# Aluminium vacancies: calculated outward shift of the neighbours, maximum shift of a host atom and defect formation energy

Calculated values of outward shift of the neighbours, maximum shift of a host atom and defect formation energy are given below for 14 aluminium vacancies. All were obtained with PBE in Quantum ESPRESSO.

| crystal | crystal structure | defect | mean outward shift of neighbours (Å) | max. shift of a host atom (Å) | defect formation energy (eV) |
|---|---|---|---|---|---|
| Al3Ni2 | P-3m1 | Al vacancy (6-fold site), cell of 29 atoms | -0.057 | 0.1 | 1.82 |
| AlSb | zinc blende | Al vacancy, cell of 31 atoms | -0.203 | 0.2 | 2.37 |
| Al2PN | P3m1 | Al vacancy (4-fold site), cell of 35 atoms | 0.207 | 0.5 | 2.44 |
| AlGaCu2S4 | I-4 | Al vacancy, cell of 31 atoms | -0.046 | 0.2 | 3.82 |
| AlIn2P3 | P3m1 | Al vacancy, cell of 23 atoms | 0.078 | 0.3 | 4.49 |
| LiAlS2 | P3m1 | Al vacancy, cell of 35 atoms | 0.198 | 0.5 | 4.80 |
| AlIn3P4 | Pmm2 | Al vacancy, cell of 31 atoms | -0.036 | 0.1 | 4.89 |
| YScAlN3 | P3m1 | Al vacancy, cell of 23 atoms | 0.144 | 0.2 | 7.39 |
| Al2InN3 | Cm | Al vacancy (site 2 of 4), cell of 35 atoms | 0.257 | 0.3 | 8.77 |
| Ga3AlN4 | P-43m | Al vacancy, cell of 31 atoms | 0.248 | 0.2 | 8.77 |
| Al2GaN3 | P6_3mc | Al vacancy (site 2 of 2), cell of 47 atoms | 0.231 | 0.3 | 8.88 |
| Al2O3 | R3m | Al vacancy (6-fold site), cell of 34 atoms | 0.252 | 0.3 | 10.91 |
| ScAlGa2O6 | R3 | Al vacancy, cell of 39 atoms | 0.230 | 0.3 | 11.22 |
| LaAlO3 | I4/mcm | Al vacancy, cell of 39 atoms | 0.124 | 0.2 | 11.79 |

For the Al vacancy in Al2InN3, an outward shift of the neighbours of 0.257 Å is obtained, the largest in the table. The smallest, -0.203 Å, is obtained for the Al vacancy in AlSb. Crystals with a higher defect formation energy tend to have a larger outward shift of the neighbours as well, though not without exceptions. The tendency does not hold for the Al vacancy in LaAlO3 compared with the Al vacancy in Al2InN3. With defect formation energy values of 11.79 eV and 8.77 eV, their outward shifts of the neighbours are 0.124 Å and 0.257 Å, so the outward shift of the neighbours of the Al vacancy in LaAlO3 is smaller. The 5 crystals that contain nitrogen have a mean outward shift of the neighbours of 0.217 Å, the others one of 0.060 Å. All defects are taken as neutral. Their energies refer to exchange of atoms with the pure elements.